### Table of Fermi velocity and density of states near the Fermi level for crystals with the half-Heusler structure

Using FLEUR MaX-R8.1 at the PBEsol level, the Fermi velocity and density of states near the Fermi level were obtained for 11 crystals with the half-Heusler structure. They are listed below. All structures were first relaxed using r2SCAN. The mean atomic mass column is obtained from the formula, not from the calculations.

| crystal | mean atomic mass (u) | mean Fermi velocity (×10⁵ m/s) | DOS within 0.2 eV of the Fermi level (states/eV per atom) |
|---|---|---|---|
| ZnAgN | 62 | 3.055 | 0.233 |
| PtIrSi | 138 | 10.615 | 0.294 |
| PtSiGe | 99 | 8.642 | 0.423 |
| CoPtSi | 94 | 5.605 | 0.520 |
| TiMoSi | 57 | 2.225 | 0.876 |
| YPtSn | 134 | 2.931 | 1.074 |
| TiCuMo | 69 | 1.799 | 1.391 |
| TiAlMo | 57 | 2.250 | 1.459 |
| AlCoNi | 48 | 1.674 | 1.677 |
| AlCoAg | 65 | 1.782 | 1.839 |
| LaPtSn | 151 | 1.677 | 1.870 |

The Fermi velocity tends to fall as the density of states near the Fermi level rises. PtSiGe and ZnAgN go against this: PtSiGe has the higher density of states near the Fermi level (0.423 states/eV per atom against 0.233 states/eV per atom), yet its Fermi velocity is higher (8.642 ×10⁵ m/s against 3.055 ×10⁵ m/s). Of all the entries, PtIrSi has the highest Fermi velocity, at 10.615 ×10⁵ m/s. The lowest is that of AlCoNi, at 1.674 ×10⁵ m/s.